The rows hold 14 crystals of space group Pmm2. Their formation energy, volume per atom and Young's modulus are calculated values, obtained with PET-OMat-S in UPET.

```json
[
  {"crystal": "CuAuSb", "formation energy (eV/atom)": 0.0220, "volume per atom (Å³)": 19.053, "Young's modulus (GPa)": 42.94},
  {"crystal": "MnFeNi3Pt3", "formation energy (eV/atom)": -0.2317, "volume per atom (Å³)": 13.184, "Young's modulus (GPa)": 227.35},
  {"crystal": "Ni4PtSi2Ge", "formation energy (eV/atom)": -0.3065, "volume per atom (Å³)": 12.404, "Young's modulus (GPa)": 122.69},
  {"crystal": "Nb3AlNiMo3", "formation energy (eV/atom)": -0.1070, "volume per atom (Å³)": 16.032, "Young's modulus (GPa)": 201.17},
  {"crystal": "Al5GaAsP5", "formation energy (eV/atom)": -0.5664, "volume per atom (Å³)": 21.293, "Young's modulus (GPa)": 115.39},
  {"crystal": "Al3Ni3Ru2", "formation energy (eV/atom)": -0.4050, "volume per atom (Å³)": 12.620, "Young's modulus (GPa)": 163.55},
  {"crystal": "Al5InAs4P2", "formation energy (eV/atom)": -0.4636, "volume per atom (Å³)": 23.485, "Young's modulus (GPa)": 98.06},
  {"crystal": "Li2Mg2BiAs", "formation energy (eV/atom)": -0.4977, "volume per atom (Å³)": 20.450, "Young's modulus (GPa)": 63.63},
  {"crystal": "Hf3Ta5N8", "formation energy (eV/atom)": -1.3572, "volume per atom (Å³)": 11.052, "Young's modulus (GPa)": 419.41},
  {"crystal": "MnCoPdPt5", "formation energy (eV/atom)": -0.1788, "volume per atom (Å³)": 14.816, "Young's modulus (GPa)": 191.23},
  {"crystal": "FeNi6Pt", "formation energy (eV/atom)": -0.0542, "volume per atom (Å³)": 11.592, "Young's modulus (GPa)": 201.26},
  {"crystal": "DyZrHf2", "formation energy (eV/atom)": 0.0829, "volume per atom (Å³)": 24.375, "Young's modulus (GPa)": 129.35},
  {"crystal": "ZnNiCuPt", "formation energy (eV/atom)": -0.1956, "volume per atom (Å³)": 13.017, "Young's modulus (GPa)": 143.03},
  {"crystal": "Ta3NbSi4", "formation energy (eV/atom)": -0.2970, "volume per atom (Å³)": 16.137, "Young's modulus (GPa)": 148.95}
]
```

Where the Young's modulus is higher, the volume per atom is mostly smaller. Compare Nb3AlNiMo3 with Ni4PtSi2Ge. The Young's modulus is 201.17 GPa for Nb3AlNiMo3 and 122.69 GPa for Ni4PtSi2Ge. The volume per atom is 16.032 Å³ and 12.404 Å³. So Nb3AlNiMo3 has the higher Young's modulus and yet the larger volume per atom.